### Results for crystals of space group I-4m2 that contain arsenic: lattice parameter a and elastic constant C33

For 10 crystals of space group I-4m2 that contain arsenic, the lattice parameter a and elastic constant C33 were calculated with GFN1-xTB, using tblite. The results are collected in the following table.

```
crystal     a (Å)  C33 (GPa)
Al3As2P     3.936         95
AlGa4As4N   3.940         88
Al2GaAsP2   3.958         99
AlGa2AsP2   4.002         95
AlGa4As3P2  4.020         91
AlGa2As3    4.046         84
Al2InAsP2   4.058         82
GaIn2AsP2   4.140         90
AlIn2AsP2   4.163         81
In5As2P3    4.252         80
```

As a tendency, the elastic constant C33 decreased across the table as the lattice parameter a increased. This did not hold for AlGa2AsP2 and AlGa4As4N. The lattice parameter a of AlGa2AsP2 was larger (4.002 Å against 3.940 Å), while its elastic constant C33 was higher (95 GPa against 88 GPa). The comparison of GaIn2AsP2 with AlGa2As3 gave one more exception. In spite of the larger lattice parameter a of GaIn2AsP2, 4.140 Å compared with 4.046 Å, its elastic constant C33 of 90 GPa was higher than the 84 GPa of AlGa2As3. Splitting the table into the 4 crystals that contain indium and the rest gave mean values of the elastic constant C33 of 83 GPa and 92 GPa, respectively. The values of the elastic constant C33 spanned the range between In5As2P3, with 80 GPa, and Al2GaAsP2, with 99 GPa.